## Crystals of two elements: volume per atom, maximum atomic spin moment and density

This brief covers 11 crystals of two elements. For each, it gives volume per atom, maximum atomic spin moment and density. The values come from PBE calculations run in Quantum ESPRESSO 7.5.

```
crystal     structure  volume per atom (Å³)  max. spin moment of an atom (μB)  density (g/cm³)
FeCo3      Cu3Au type                11.156                              2.68              8.7
MnNi3      Cu3Au type                11.337                              3.18              8.5
Fe5Si3       P6_3/mcm                11.382                              1.87              6.6
Fe13Co3        P4/mmm                11.571                              2.61              8.1
Fe6Co            C2/m                11.583                              2.56              8.1
Co5Ir            Amm2                11.607                              1.86             11.6
Co3Pd      Cu3Au type                12.208                              1.90              9.6
MnS2             Pa-3                14.012                              1.07              4.7
CoAu           P4/mmm                14.606                              1.91             14.5
ZrV         CsCl type                18.688                              1.68              6.3
Al2Mo    antifluorite                18.800                              0.90              4.4
```

At the top of the maximum atomic spin moment range is MnNi3, with 3.18 μB. At the bottom is Al2Mo, with 0.90 μB. The trend is negative. A larger maximum atomic spin moment usually comes with a smaller volume per atom. Compare CoAu with Co5Ir. The maximum atomic spin moment of CoAu is larger, at 1.91 μB against 1.86 μB. The volume per atom of CoAu is larger, at 14.606 Å³ against 11.607 Å³. This breaks the trend. A mean maximum atomic spin moment of 2.43 μB holds for the 4 crystals that contain iron. The remaining ones average 1.79 μB.